The table lists density, maximum atomic spin moment and mean nearest-neighbour distance for 14 crystals of space group Cmcm, calculated with PBEsol in VASP.

```
crystal	density (g/cm³)	max. spin moment of an atom (μB)	mean nearest-neighbour distance (Å)
ZrCoH3	6.7	0.3	1.7287
NiHO2	4.9	0.4	1.5524
ZrVH3	5.6	0.4	1.8438
CeAl2Ni	5.8	0.5	2.5217
Ni	8.9	0.6	2.3670
Fe2PbS3	6.6	0.8	2.3033
NiCN2	4.4	1.0	1.4420
FeSb	8.8	1.4	2.5424
SrCoSeO	5.7	2.0	2.2062
FeBi	11.4	2.1	2.7095
BaCoSO	5.5	2.2	2.2263
FeCo6	8.9	2.3	2.2740
FeCo6Pt	11.2	2.6	2.4649
MnHO2	4.2	3.7	1.5880
```

On the whole, density follows mean nearest-neighbour distance: the larger the mean nearest-neighbour distance, the higher the density, with exceptions. CeAl2Ni and FeCo6 go against this: CeAl2Ni has the larger mean nearest-neighbour distance (2.5217 Å against 2.2740 Å) but the lower density (5.8 g/cm³ against 8.9 g/cm³).